Logged here are 14 crystals that contain silver with their net spin moments per atom, computed at the r2SCAN level using VASP. The crystal structures had been relaxed beforehand with PBE+U. The column of mean atomic mass comes from the chemical formula, not from the calculations.

```
crystal             net moment per atom (μB)  mean atomic mass (u)
MnAg3I6O18 (P-1)                       0.143                  51.0
MnAgPO4 (P-1)                          0.000                  36.8
CoAg3O3 (P4_2/mnm)                     0.000                  61.5
CrAgPd2O4 (C2/c)                       0.125                  54.6
V4Ag2O11 (C2/m)                        0.000                  35.0
GaFeAg2F7 (Imma)                       0.000                  43.1
VMn3Ag4O8 (P2/m)                       0.875                  48.5
MnAg5AsO6 (P-31c)                      0.375                  58.9
VInAg2F7 (Imma)                        0.250                  46.8
NiAgF4 (P2_1/c)                        0.167                  40.4
FeNiAg2F6 (R-3)                        0.201                  44.4
CdCoAgF6 (P-31c)                       0.444                  43.7
MgFeAgF6 (P321)                        0.555                  33.6
MnFeAg2F7 (Imma)                       0.000                  41.8
```

Sorting by mean atomic mass does not bring the net spin moment per atom into any recognisable order here. With a mean atomic mass of 43.1 u, GaFeAg2F7 is very near CdCoAgF6 at 43.7 u. The net spin moment per atom is another matter: 0.000 μB against 0.444 μB.